Calculated values of the outward shift of the neighbours, maximum shift of a host atom and defect formation energy are presented for 10 lithium vacancies. The calculations were carried out with SevenNet 0.13.0 at the SevenNet-l3i5 level.

```
crystal     crystal structure                                                                               defect  mean outward shift of neighbours (Å)  max. shift of a host atom (Å)  defect formation energy (eV)
LiGa2Pd               Heusler                                                         Li vacancy, cell of 31 atoms                                 -0.18                            0.2                           0.3
Li3CoN2                  Ibam                            Li vacancy (next to 1 Co, 5 Li and 4 N), cell of 23 atoms                                 -0.09                            0.3                           0.6
Li16Nb2N8O                R-3                             Li vacancy (next to 6 Li, 3 N and 1 O), cell of 26 atoms                                 -0.07                            0.2                           1.8
Li2CdGe2Sn                R3m                                          Li vacancy (10-fold site), cell of 23 atoms                                 -0.03                            0.1                           0.9
Li4Fe3MoP4               Amm2                                  Li vacancy (next to 4 Fe and 5 P), cell of 23 atoms                                  0.00                            0.0                           1.5
Li2CuS2                 P-4m2  Li vacancy (site 1 of 2), −1.5% biaxial strain in the (001) plane, cell of 29 atoms                                  0.02                            0.1                           2.9
LiAlO2                   R-3m                                                         Li vacancy, cell of 63 atoms                                  0.05                            0.1                           4.0
NaLiTaNbO6                 R3                                                         Li vacancy, cell of 39 atoms                                  0.10                            0.2                           4.6
Li4GeO4                  Cmcm                                           Li vacancy (site 1 of 2), cell of 35 atoms                                  0.10                            1.2                           3.7
NaLiNb2O6                  R3                                                         Li vacancy, cell of 39 atoms                                  0.13                            0.2                           4.5
```

The Li vacancy in NaLiTaNbO6 shows the highest defect formation energy of the set (4.6 eV). At the other end lies the Li vacancy in LiGa2Pd, with 0.3 eV. On the whole, the data show a positive tendency, with a higher defect formation energy mostly found alongside a larger outward shift of the neighbours. The Li vacancy in Li2CdGe2Sn and the Li vacancy in Li16Nb2N8O run counter to this tendency. The outward shift of the neighbours of the Li vacancy in Li2CdGe2Sn (-0.03 Å) exceeds that of the Li vacancy in Li16Nb2N8O (-0.07 Å), whereas the defect formation energy of the Li vacancy in Li2CdGe2Sn (0.9 eV) is lower than that of the Li vacancy in Li16Nb2N8O (1.8 eV). A mean defect formation energy of 3.7 eV is obtained for the 5 crystals that contain oxygen, as opposed to 1.2 eV for the rest of the set. All defects are treated as neutral, and their energies refer to atoms exchanged with the pure elements.